### Crystals that contain boron: density, transverse speed of sound and shear modulus

For 11 crystals that contain boron, the table gives density, transverse speed of sound and shear modulus. The values come from MACE-MPA-0 calculations run in MACE 0.3.16.

```
crystal,structure,density (g/cm³),transverse speed of sound (km/s),shear modulus (GPa)
CsMn2B2,I4/mmm,4.6,2.38,26.01
Fe6Ge2B,P-62m,8.1,2.90,67.95
KNa7B4O10,P1,2.5,2.95,21.28
MnCo2B,Pnma,7.9,3.52,97.98
NaLi7B4O10,P1,2.1,3.55,26.45
CoNiB,Ima2,8.1,3.64,108.04
FeNiB,Amm2,7.7,3.79,110.87
LiCo6B4,P-6m2,6.9,3.81,100.13
WB2,P6_3/mmc,12.2,3.93,188.29
CrCo2NiB4,Pm,7.1,4.14,120.95
VB2,P6_3/mmc,4.8,6.39,195.38
```

The transverse speed of sound is highest for VB2 and lowest for CsMn2B2, at 6.39 km/s and 2.38 km/s respectively. Crystals with a higher transverse speed of sound mostly have a higher shear modulus as well. The trend does not hold for KNa7B4O10 and CsMn2B2. Although the transverse speed of sound of KNa7B4O10 is higher (2.95 km/s versus 2.38 km/s), its shear modulus is lower (21.28 GPa versus 26.01 GPa). The transverse speed of sound barely separates MnCo2B (3.52 km/s) from NaLi7B4O10 (3.55 km/s), whereas the shear modulus does: 97.98 GPa against 26.45 GPa.